## A table of band gaps for crystals that contain aluminium

The table lists the band gaps of 13 crystals that contain aluminium, calculated with LDA in FLEUR. The calculations used crystal structures that had been relaxed beforehand with PBE+D3(BJ). The column for mean atomic mass follows from the formula of each crystal and does not depend on the calculations.

```json
[
  {"crystal": "Al2BiSb", "structure": "P4mm", "mean atomic mass (u)": 96.2, "band gap (eV)": 0.0},
  {"crystal": "AlAuTeSe", "structure": "Pmm2", "mean atomic mass (u)": 107.6, "band gap (eV)": 0.0},
  {"crystal": "AlInS3", "structure": "Cm", "mean atomic mass (u)": 47.6, "band gap (eV)": 1.0},
  {"crystal": "LaAlO3", "structure": "P3m1", "mean atomic mass (u)": 42.8, "band gap (eV)": 2.2},
  {"crystal": "LiAlS2", "structure": "P-4m2", "mean atomic mass (u)": 24.5, "band gap (eV)": 2.3},
  {"crystal": "ScAlO3", "structure": "P3m1", "mean atomic mass (u)": 24.0, "band gap (eV)": 3.5},
  {"crystal": "GdAlO3", "structure": "P3m1", "mean atomic mass (u)": 46.4, "band gap (eV)": 2.2},
  {"crystal": "AlBiO3", "structure": "P3m1", "mean atomic mass (u)": 56.8, "band gap (eV)": 1.1},
  {"crystal": "Al2InN3", "structure": "P-3m1", "mean atomic mass (u)": 35.1, "band gap (eV)": 1.5},
  {"crystal": "LaAlTe3", "structure": "P3m1", "mean atomic mass (u)": 109.7, "band gap (eV)": 0.5},
  {"crystal": "AlBSbN", "structure": "P-6m2", "mean atomic mass (u)": 43.4, "band gap (eV)": 0.0},
  {"crystal": "YAlO3", "structure": "P3m1", "mean atomic mass (u)": 32.8, "band gap (eV)": 2.8},
  {"crystal": "AlBAs2", "structure": "P-3m1", "mean atomic mass (u)": 46.9, "band gap (eV)": 0.0}
]
```

The band gap decreases at every step in the series ScAlO3 3.5 eV, YAlO3 2.8 eV, LaAlO3 2.2 eV, where one element is replaced by the next one down its group. As a tendency, the band gap decreases as the mean atomic mass increases, so crystals with a higher mean atomic mass mostly show a smaller band gap. AlBiO3 and AlBSbN break the pattern. The mean atomic mass is 56.8 u for AlBiO3 and 43.4 u for AlBSbN, yet the band gap of AlBiO3, 1.1 eV, is larger than the 0.0 eV of AlBSbN. Another exception is found for LaAlTe3. With 109.7 u, its mean atomic mass is higher than the 46.9 u of AlBAs2, but its band gap (0.5 eV) is larger than that of AlBAs2 (0.0 eV). The 5 crystals that contain oxygen have a mean band gap of 2.4 eV, while the others have one of 0.7 eV.